# Calculated effective electron mass and minimum direct gap of crystals that contain magnesium

Calculations with PBEsol in FLEUR supplied the effective electron mass and minimum direct gap shown below for 9 crystals that contain magnesium. The geometries were taken from an earlier relaxation with PBE. The column of mean atomic mass is fixed by the formula of each crystal and is not a computed result.

```
crystal   structure  electron mass (mₑ)  minimum direct gap (eV)  mean atomic mass (u)
SrMgZnN2       P2/c               0.142                    1.003                  41.1
MgPbSeS         R3m               0.274                    1.045                  85.6
Mg2Zn3O5        R3m               0.213                    1.240                  32.5
MgCdS2         R-3m               0.283                    1.458                  50.2
SrMg2Sb2      P-3m1               0.296                    1.491                  76.0
MgZnSe2        Cmmm               0.148                    1.661                  61.9
MgIn2O4      spinel               0.240                    1.745                  45.4
Mg4ZnO5        I4/m               0.313                    3.567                  24.3
MgCl2        rutile               0.363                    4.357                  31.7
```

As a rule, though not without exceptions, the crystals whose effective electron mass is larger also have the larger minimum direct gap. One exception is MgPbSeS: its effective electron mass of 0.274 mₑ is larger than the 0.148 mₑ of MgZnSe2, but its minimum direct gap, 1.045 eV, is smaller than that of MgZnSe2, 1.661 eV. The minimum direct gap is largest for MgCl2 and smallest for SrMgZnN2, the two values being 4.357 eV and 1.003 eV.